## Elastic constant C33, elastic constant C12 and density for crystals of three elements

Here we look at 18 crystals of three elements. Their elastic constant C33, elastic constant C12 and density were calculated with PET-OMat-S, using UPET, and are collected in the table.

```
crystal    structure  C33 (GPa)  C12 (GPa)  density (g/cm³)
LiAlS2           R3m       51.5      34.41            2.023
AlIn4P5          R3m      125.0      40.08            4.218
La2Al3Fe        R-3m      120.8      45.41            5.408
HfNiSi4         R-3m      292.8     106.40            6.171
ZrCr2N3        P-3m1      279.5      95.92            6.606
Ag4TeSe5        I4/m      125.3      41.89            7.066
TaGe2B          P3m1      212.0      97.21            8.019
HfTi2N3       I4/mmm      488.9     198.45            8.383
HfTiAg          I4mm      142.1      43.03            9.695
CaIr2As2      I4/mmm       78.9      87.72            9.800
TiTaN           P3m1      410.9     134.31           10.372
NiCu3Pt         P3m1      306.2     134.20           10.751
ZrWN            P3m1      393.6     121.24           11.400
ZrW3N4          P3m1      485.5     188.37           11.404
Mn3Co3Pt2      P-4m2      209.7     129.45           12.007
ZrTa4N5        P-6m2      703.8     164.01           13.136
DyFePt4        P-6m2      303.4     116.33           15.486
Ir4SiGe        P-6m2      357.5     376.82           16.755
```

The elastic constant C33 ranges from 51.5 GPa for LiAlS2 up to 703.8 GPa for ZrTa4N5. Crystals with a higher elastic constant C12 mostly have a higher elastic constant C33 as well. Check CaIr2As2 and Ag4TeSe5 for yourself. CaIr2As2 has the higher elastic constant C12 (87.72 GPa, against 41.89 GPa for Ag4TeSe5), yet its elastic constant C33 (78.9 GPa) is lower than that of Ag4TeSe5 (125.3 GPa). The 6 crystals that contain nitrogen have a mean elastic constant C33 of 460.4 GPa. The others have a mean of 193.8 GPa.